This page collects calculated band gaps for 9 crystals of space group R3m. The calculations used MS2 in GPAW. The crystal structures were relaxed beforehand with PBEsol. Note on the mass column: these values come from the formulas, not from the calculations.

| crystal | mean atomic mass (u) | band gap (eV) |
|---|---|---|
| YScN2 | 40.5 | 2.420 |
| In2AsP | 83.9 | 0.436 |
| AgAuI2 | 139.7 | 0.408 |
| Ga2AsP | 61.3 | 1.511 |
| AlGaSbP | 62.4 | 0.592 |
| Ga2PN | 46.1 | 0.000 |
| LiNiSO | 28.4 | 0.000 |
| K4ZnAsP | 46.8 | 1.254 |
| Al2AsP | 40.0 | 1.730 |

The band gap decreases steadily along Al2AsP 1.730 eV, Ga2AsP 1.511 eV, In2AsP 0.436 eV. The band gap does not follow the mean atomic mass in any obvious way. Ga2PN has a mean atomic mass of 46.1 u and K4ZnAsP one of 46.8 u. Their band gap values, 0.000 eV and 1.254 eV, lie well apart.